# Calculated bulk modulus, longitudinal speed of sound, density and Poisson's ratio for crystals that contain tin

All values of bulk modulus, longitudinal speed of sound, density and Poisson's ratio in this table come from PBE calculations performed with VASP on 8 crystals that contain tin.

\begin{tabular}{lrrrr}
\hline
crystal & bulk modulus (GPa) & longitudinal speed of sound (km/s) & density (g/cm³) & Poisson's ratio \\
\hline
Sc3SnB (Pm-3m) & 83 & 6.4 & 4.349 & 0.18 \\
Sr3SnO (Pm-3m) & 44 & 4.4 & 4.749 & 0.18 \\
SnPbTe2 (R-3m) & 40 & 3.2 & 7.058 & 0.23 \\
CaSnSO2 (P4/mmm) & 97 & 6.3 & 4.340 & 0.26 \\
SnPbO3 (cubic perovskite) & 146 & 5.3 & 8.838 & 0.27 \\
Mg2SnO4 (Imma) & 131 & 6.9 & 4.598 & 0.28 \\
Ba2SnO4 (Pbam) & 89 & 4.7 & 6.261 & 0.33 \\
Cd2SnO4 (Pbam) & 132 & 5.1 & 7.265 & 0.35 \\
\hline
\end{tabular}

In most cases, a higher bulk modulus goes together with a higher Poisson's ratio. Compared with Ba2SnO4, SnPbO3 has a higher bulk modulus (146 GPa vs. 89 GPa) and still a lower Poisson's ratio (0.27 vs. 0.33), contrary to the trend. Despite nearly equal bulk modulus (131 GPa for Mg2SnO4, 132 GPa for Cd2SnO4), these two crystals differ clearly in Poisson's ratio (0.28 and 0.35). The densities given here are likely slightly too low, since PBE usually gives volumes slightly larger than measured.